**Formation energy, elastic constant C11 and transverse speed of sound of crystals of space group R3**

This covers 16 crystals of space group R3. For each one the table gives formation energy, elastic constant C11 and transverse speed of sound, calculated with MACE-MPA-0+D3(BJ) in MACE.

```
crystal         formation energy (eV/atom)  C11 (GPa)  transverse speed of sound (km/s)
Al3GaSe6                            -0.726        127                              2.44
Al3GaS6                             -1.028        172                              3.62
CsCdAs3O6                           -1.407         20                              1.23
GaBi3O6                             -1.533        160                              1.39
Li2SnTeO6                           -1.814        236                              3.89
Zn4SiGeSn2O12                       -1.865        360                              3.82
MgZn3Si2Sn2O12                      -2.167        312                              2.87
Li2TiTeO6                           -2.228        252                              4.48
HfZn2SnO6                           -2.301        277                              3.24
LaGaIn2O6                           -2.306        250                              2.80
ScGaIn2O6                           -2.325        285                              3.37
YGaIn2O6                            -2.328        267                              3.07
Mg2TiGeO6                           -2.758        322                              4.50
YAl3O6                              -3.312        375                              4.75
ScAl3O6                             -3.342        406                              5.42
Lu3GaO6                             -3.412        290                              2.75
```

For transverse speed of sound, ScAl3O6 is at the top with 5.42 km/s. CsCdAs3O6 is at the bottom with 1.23 km/s. Transverse speed of sound and elastic constant C11 tend to go together. Where the transverse speed of sound is higher, the elastic constant C11 is usually higher too.

Compare Al3GaS6 with Lu3GaO6. Al3GaS6 has a higher transverse speed of sound (3.62 km/s against 2.75 km/s). Its elastic constant C11, though, is lower: 172 GPa against 290 GPa. I split the table. The 7 crystals that contain gallium average 2.78 km/s in transverse speed of sound. The remaining ones average 3.80 km/s.